Below are the densities of states near the Fermi level for 7 crystals that contain selenium, calculated with WC as implemented in FLEUR. These calculations start from structures that had already been relaxed with r2SCAN. The mean atomic mass in the table is not a calculated result but follows directly from the formula.

| crystal | DOS within 0.2 eV of the Fermi level (states/eV per atom) | mean atomic mass (u) |
|---|---|---|
| HfSe (WC type) | 0.096 | 128.73 |
| P2SeO2 (I4/mmm) | 0.131 | 34.58 |
| Bi2SbSe3 (P-3m1) | 0.564 | 129.44 |
| Rh3Pb2Se2 (R-3m) | 0.467 | 125.87 |
| Hg4Te2SeS (P4/mmm) | 0.560 | 146.07 |
| As2SeO2 (I4/mmm) | 0.064 | 52.16 |
| GaInSe2 (R-3m) | 0.273 | 85.62 |

The density of states near the Fermi level spans from 0.064 states/eV per atom for As2SeO2 up to 0.564 states/eV per atom for Bi2SbSe3. As a rough rule in this table, the density of states near the Fermi level is higher for crystals whose mean atomic mass is higher, although not every pair follows it. One pair that goes against the trend is HfSe and GaInSe2. The mean atomic mass is 128.73 u for HfSe and 85.62 u for GaInSe2, while the density of states near the Fermi level is 0.096 states/eV per atom and 0.273 states/eV per atom, so the density of states near the Fermi level of HfSe is lower despite its higher mean atomic mass. Despite a very similar mean atomic mass, 128.73 u and 129.44 u, the density of states near the Fermi level of HfSe (0.096 states/eV per atom) is clearly different from that of Bi2SbSe3 (0.564 states/eV per atom).